# Crystals of space group Imma: lattice parameter b, lattice parameter a and formation energy

The table below holds calculated values of lattice parameter b, lattice parameter a and formation energy for 6 crystals of space group Imma. All of them come from r2SCAN+D3(BJ) runs in the unnamed code.

```
crystal    b (Å)  a (Å)  formation energy (eV/atom)
LaAlO3    7.5481   5.34                      -3.679
LaGaO3    7.7307   5.47                      -3.022
LaYI2O2   5.7244   5.71                      -3.187
ScZnGaO4  6.1009   5.95                      -2.601
TiWS4     6.9313   6.61                      -1.100
WSnS4     7.4878   6.73                      -0.574
```

The lattice parameter a ranges from 5.34 Å for LaAlO3 to 6.73 Å for WSnS4. Crystals with a higher formation energy mostly have a larger lattice parameter a as well. LaGaO3 breaks the pattern relative to LaYI2O2. Its formation energy is higher (-3.022 eV/atom against -3.187 eV/atom), and still its lattice parameter a is smaller (5.47 Å against 5.71 Å).